**Crystals that contain rubidium and their mean nearest-neighbour distance, maximum zone-centre phonon frequency without LO shift and minimum optical phonon frequency**

This table collects mean nearest-neighbour distance, maximum zone-centre phonon frequency without LO shift and minimum optical phonon frequency for 18 crystals that contain rubidium, each calculated with PET-OMat-S in UPET.

| crystal | structure | mean nearest-neighbour distance (Å) | max. phonon at Γ, no LO shift (cm⁻¹) | min. optical phonon at Γ (cm⁻¹) |
|---|---|---|---|---|
| RbKDy2S4 | C2/m | 2.891 | 266.7 | 69.5 |
| RbK3Na4Se4 | P-43m | 3.194 | 172.0 | 24.5 |
| RbKLu2S4 | C2/m | 2.844 | 273.3 | 70.1 |
| Rb6AsP | P-6m2 | 3.532 | 129.2 | 35.8 |
| RbNaNbSe2 | P3m1 | 2.865 | 242.3 | 51.6 |
| Rb4PdPtC4 | P-3m1 | 2.189 | 1800.9 | 31.5 |
| RbNaSn2I6 | P4/mmm | 3.375 | 112.4 | −75.6 |
| CsRbLu2Se4 | C2/m | 3.012 | 165.8 | 50.0 |
| RbZn4As3 | P4/mmm | 2.698 | 212.1 | 41.2 |
| Rb3VSe4 | I-42m | 2.724 | 355.3 | −26.5 |
| RbRe2O6 | Fd-3m | 2.079 | 613.2 | −86.9 |
| RbKLiInCl6 | F-43m | 2.766 | 278.8 | −44.2 |
| Rb6SbPTe8 | Amm2 | 3.005 | 336.3 | 11.4 |
| RbCrCuN2 | P-4m2 | 2.179 | 507.9 | 55.7 |
| Rb2InAuI6 | P4/mmm | 3.168 | 133.2 | 11.2 |
| RbCd6Au4 | P-6m2 | 2.924 | 121.3 | 33.4 |
| RbAl6Au4 | P-6m2 | 2.741 | 289.7 | 48.7 |
| RbBiP2Se6 | P2_1 | 2.405 | 484.9 | 22.7 |

Crystals with a larger mean nearest-neighbour distance mostly have a lower maximum zone-centre phonon frequency without LO shift. The trend does not hold for Rb6SbPTe8 and RbZn4As3. Although the mean nearest-neighbour distance of Rb6SbPTe8 is larger (3.005 Å versus 2.698 Å), its maximum zone-centre phonon frequency without LO shift is higher (336.3 cm⁻¹ versus 212.1 cm⁻¹). The largest mean nearest-neighbour distance in the table belongs to Rb6AsP, at 3.532 Å, and the smallest to RbRe2O6, at 2.079 Å. Rb4PdPtC4 and RbCrCuN2 match closely in mean nearest-neighbour distance (2.189 Å, 2.179 Å) and still differ clearly in maximum zone-centre phonon frequency without LO shift (1800.9 cm⁻¹, 507.9 cm⁻¹). Phonon frequencies are listed below, with imaginary frequencies shown as negative values. A structure with any of these is not stable in the form given.